Results for point defects in crystals that contain gallium: distance to the site's neighbours, change in volume per atom and maximum gap near the Fermi level

Here are the distance to the site's neighbours, change in volume per atom and maximum gap near the Fermi level I got for 9 point defects in crystals that contain gallium. All values were calculated in VASP 6.6.1 with PBE.

| crystal | crystal structure | defect | mean distance to neighbours (Å) | change in volume (%) | max. gap near the Fermi level (eV) |
|---|---|---|---|---|---|
| AlGa5As2P4 | P3m1 | Pb-doped, cell of 36 atoms | 2.687 | 2.5 | 0.41 |
| AlGaO3 | R3c | Zn-doped, cell of 40 atoms | 2.096 | 0.5 | 3.45 |
| Ga2AsP | R3m | 25% Te | 2.707 | 4.9 | 0.40 |
| Ga2O3 | R-3c | 25% Ge | 2.109 | 4.7 | 1.12 |
| GaN | zinc blende | Se-doped, cell of 32 atoms | 2.391 | 5.8 | 1.08 |
| GaAlN2 | Pm | 6.25% C | 1.968 | 0.7 | 2.04 |
| Nb3Ga3N8 | Pm | Zn-doped, cell of 28 atoms | 2.053 | 0.0 | 1.53 |
| Al2GaInN4 | P-42m | Sn-doped, cell of 32 atoms | 2.094 | 0.9 | 1.61 |
| ScGaIn2O6 | R3 | Hf-doped, cell of 40 atoms | 2.115 | 1.4 | 2.01 |

In terms of maximum gap near the Fermi level, Zn-doped AlGaO3 was at the top with 3.45 eV and Ga2AsP with 25% Te at the bottom with 0.40 eV. The distance to the site's neighbours and the maximum gap near the Fermi level tended to move in opposite directions: where the distance to the site's neighbours was larger, the maximum gap near the Fermi level was mostly smaller. One exception was Zn-doped AlGaO3: its distance to the site's neighbours was larger than that of Zn-doped Nb3Ga3N8 (2.096 Å against 2.053 Å), yet its maximum gap near the Fermi level was larger (3.45 eV against 1.53 eV). A close pair in distance to the site's neighbours was Zn-doped AlGaO3 and Sn-doped Al2GaInN4, at 2.096 Å and 2.094 Å. Their maximum gap near the Fermi level was not close at all: 3.45 eV and 1.61 eV.